The table below lists the surface energy, work function and density of states near the Fermi level of 14 films that contain silver, all calculated with PBEsol in GPAW.

| crystal | crystal structure | film | surface energy (J/m²) | work function (eV) | DOS within 0.2 eV of the Fermi level (states/eV per atom) |
|---|---|---|---|---|---|
| AgMo(010) | P2_1/m | 6.1 Å | 2.171 | 4.6 | 0.85 |
| Li2AgP(0001) | P6_3/mmc | 19.0 Å | 0.488 | 2.0 | 0.08 |
| InAg3(10-10) | P-3m1 | 7.8 Å | 0.623 | 4.3 | 0.33 |
| Co2Ag(110) | I4/mmm | 3.8 Å | 2.008 | 4.8 | 1.18 |
| Mg2AgSn2(001) | I4_1/amd | 10.5 Å | 0.593 | 4.0 | 0.40 |
| LaMgAg2(110) | Heusler | 7.6 Å | 0.873 | 3.0 | 0.69 |
| NiCu3Ag2(100) | C2/m | 11.9 Å | 1.494 | 4.5 | 0.52 |
| InAgAu(110) | half-Heusler | 9.0 Å | 0.810 | 4.5 | 0.45 |
| In6CuAg(110) | C2/m | 11.7 Å | 0.455 | 4.0 | 0.41 |
| CaNiAgP2(100) | I-4m2 | 6.1 Å | 1.043 | 4.1 | 0.42 |
| Ag3O4(010) | P2_1/c | 13.8 Å | 1.062 | 6.1 | 0.58 |
| NiAg2Sn(100) | Pmn2_1 | 9.1 Å | 0.950 | 4.6 | 0.54 |
| Sr2AgPtAs2(11-20) | P-6m2 | 8.7 Å | 0.955 | 3.8 | 0.59 |
| CuAg(001) | P2_1/m | 17.9 Å | 1.317 | 4.5 | 0.28 |

Across the table, the work function ranges from 2.0 eV for Li2AgP(0001) to 6.1 eV for Ag3O4(010). There is a general tendency for the surface energy to be higher where the work function is larger. An exception is InAg3(10-10): its work function (4.3 eV) is larger than that of Sr2AgPtAs2(11-20) (3.8 eV), yet its surface energy, 0.623 J/m², is lower than that of Sr2AgPtAs2(11-20) (0.955 J/m²).